Data: net spin moments per atom of crystals that contain iron

The following 13 crystals that contain iron are listed with their net spin moments per atom, as calculated in FLEUR with PBE. The calculations use structures relaxed earlier with PBEsol. Mean atomic mass: from the formula, not from the calculations.

```
crystal             structure  net moment per atom (μB)  mean atomic mass (u)
FePd                NiAs type                      1.59                  81.1
Mn2Fe2Ni3Pt              Amm2                      1.74                  74.1
Fe3Sb              Cu3Au type                      1.77                  72.3
Fe8Ni3Pt                P-3m1                      1.92                  68.2
Fe3Co2Cu7               P-4m2                      0.96                  60.9
Mn2Fe5Co                 C2/m                      1.84                  56.0
CrAl2FeGe2              P-4m2                      0.48                  51.2
Fe13Si3                 Pm-3m                      1.42                  50.6
InFeO3       cubic perovskite                      0.55                  43.7
FeP                      Pnma                      0.00                  43.4
FeCoB                    Fmmm                      0.92                  41.9
Sr2VFeO6               P4/mmm                      0.30                  37.8
FeCoB2                 P2_1/m                      0.25                  34.1
```

Of the crystals listed, Fe8Ni3Pt has the largest net spin moment per atom and FeP the smallest. Net spin moment per atom and mean atomic mass tend to rise together: where net spin moment per atom is larger, mean atomic mass is mostly higher. The tendency does not hold for Fe8Ni3Pt and FePd. Although the net spin moment per atom of Fe8Ni3Pt (1.92 μB) is larger than that of FePd (1.59 μB), its mean atomic mass (68.2 u) is lower than that of FePd (81.1 u).